Calculated band gap, mean nearest-neighbour distance and formation energy for crystals with the cubic perovskite structure

Here we list band gap, mean nearest-neighbour distance and formation energy for 6 crystals with the cubic perovskite structure. The calculations used rSCAN and were run in GPAW 26.7.0.

```
crystal  band gap (eV)  mean nearest-neighbour distance (Å)  formation energy (eV/atom)
SrTiO3           2.265                               2.1156                      -3.443
BaTiO3           2.132                               2.1653                      -3.369
LaGaO3           3.849                               2.1100                      -2.920
YGaO3            3.237                               2.0689                      -2.724
LuGaO3           3.546                               2.0592                      -2.568
PbTiO3           1.881                               2.1300                      -2.506
```

In most cases, the mean nearest-neighbour distance is smaller where the band gap is larger. This is a tendency, not a rule. BaTiO3 is an exception. Its band gap is larger than that of PbTiO3 (2.132 eV against 1.881 eV). Yet its mean nearest-neighbour distance is larger: 2.1653 Å against 2.1300 Å. BaTiO3 has the largest mean nearest-neighbour distance in the table, 2.1653 Å. LuGaO3 has the smallest mean nearest-neighbour distance, 2.0592 Å.